Volume per atom, net spin moment per atom and formation energy in a set of crystals that contain chromium

For 8 crystals that contain chromium, the volume per atom, net spin moment per atom and formation energy were calculated with PBE using VASP, and the results are collected in the table below. Unlike the other columns, the mean atomic mass is taken from the formula rather than from the calculations.

\begin{tabular}{lrrrrr}
\hline
crystal & structure & mean atomic mass (u) & volume per atom (Å³) & net moment per atom (μB) & formation energy (eV/atom) \\
\hline
Nb2CrN3 & Immm & 46.64 & 10.22 & 0.4 & -0.82 \\
Cr4Ga13Si4 & F-43m & 58.42 & 15.87 & 0.1 & -0.07 \\
HfCrN2 & P4/mmm & 64.62 & 10.62 & 0.7 & -1.11 \\
Ti3Cr3Al2C4 & P3m1 & 33.47 & 11.57 & 0.3 & -0.46 \\
La3Cr2Ga7 & Cmmm & 84.07 & 22.10 & 0.5 & -0.34 \\
CrWCN & R3m & 65.46 & 9.86 & 0.3 & -0.08 \\
LaCrO3 & P6\_3/mmc & 47.78 & 14.31 & 0.6 & -2.54 \\
TiCrNi2B2 & P-62m & 39.81 & 9.86 & 0.2 & -0.48 \\
\hline
\end{tabular}

Crystals with a larger net spin moment per atom tend, on the whole, to have a lower formation energy. La3Cr2Ga7 and TiCrNi2B2 illustrate an exception: the net spin moment per atom of La3Cr2Ga7 (0.5 μB) is larger than that of TiCrNi2B2 (0.2 μB), but the formation energy of La3Cr2Ga7 (-0.34 eV/atom) is higher than that of TiCrNi2B2 (-0.48 eV/atom).

These results do not establish that all the crystals listed can be made, and some of them exist only on paper.